The following table summarizes the distance to the site's neighbours and change in volume per atom of 9 point defects in crystals that contain antimony, as calculated with VASP 6.6.1 at the PBEsol level.

```
crystal	crystal structure	defect	mean distance to neighbours (Å)	change in volume (%)
Sb	C2/m	12.5% Ge, +0.75% biaxial strain in the (11-20) plane	3.04	-3.4
InBSb2	P-4m2	12.5% Zn	2.59	-1.9
Ga5InSb5P	Pmm2	20% Si	2.48	-1.6
AlInSbP	Cm	11.1% Hg, +2.25% biaxial strain in the (11-20) plane	2.65	-0.8
Ga3In2Sb4As	Cm	25% Ge	2.64	-0.8
GaInSbAs	P3m1	Zn-doped, cell of 36 atoms	2.56	-0.5
LiSbS2	C2/c	25% Sn, +0.5% biaxial strain in the (100) plane	2.71	-0.5
In6Sb5As	P3m1	6.67% Sn	2.77	-0.1
Al2Ga2Sb3As	R3m	8.33% Sn	2.62	0.0
```

The change in volume per atom does not vary in any systematic way with the distance to the site's neighbours for these crystals. When the crystals are grouped, the 4 that contain arsenic show a mean change in volume per atom of −0.4 %, while the remainder show −1.6 %.